### Table: Poisson's ratio, minimum optical phonon frequency, density and estimated Vickers hardness of crystals of space group Imm2

The 17 crystals of space group Imm2 in the following table were each treated with PET-OMAD-S in UPET 0.3.1, and the table shows the calculated Poisson's ratio, minimum optical phonon frequency, density and estimated Vickers hardness.

```
crystal	Poisson's ratio	min. optical phonon at Γ (cm⁻¹)	density (g/cm³)	estimated Vickers hardness (GPa)
B3P2N	0.176	283.3	3.15	25.2
B3SbAsP	0.206	130.2	5.08	14.4
Si8GeC	0.258	90.8	2.86	8.6
Si7Ge3	0.256	82.5	3.32	7.1
Si9Sn	0.273	65.3	2.91	6.5
Ga3In2As3N2	0.301	43.9	5.92	6.0
Ga5SbAs4	0.248	55.4	5.38	5.5
Al2InAsP2	0.288	75.2	3.71	5.3
Al2Ga2InAs5	0.278	46.9	4.76	4.9
Al3Ga2Sb4As	0.269	45.6	4.70	4.3
Al2In3As5	0.292	44.7	4.95	4.2
AlIn2SbAs2	0.290	48.0	5.15	3.9
In5Sb2P3	0.302	31.7	5.27	3.6
In3SbAsP	0.310	42.0	5.42	3.4
AlIn2Sb3	0.287	44.6	5.28	3.4
Ga2InSb3	0.286	40.8	5.63	3.4
In5Sb3As2	0.296	38.6	5.67	3.3
```

- There is a general tendency for the density to fall as the minimum optical phonon frequency rises: a higher minimum optical phonon frequency mostly goes with a lower density.
- Compare B3SbAsP with Si9Sn: B3SbAsP has the higher minimum optical phonon frequency (130.2 cm⁻¹ against 65.3 cm⁻¹) but the higher density (5.08 g/cm³ against 2.91 g/cm³).
- The 3 crystals that contain silicon have a mean density of 3.03 g/cm³, compared with 5.00 g/cm³ for the others.
- Of the crystals in the table, Ga3In2As3N2 has the highest density (5.92 g/cm³) and Si8GeC the lowest density (2.86 g/cm³).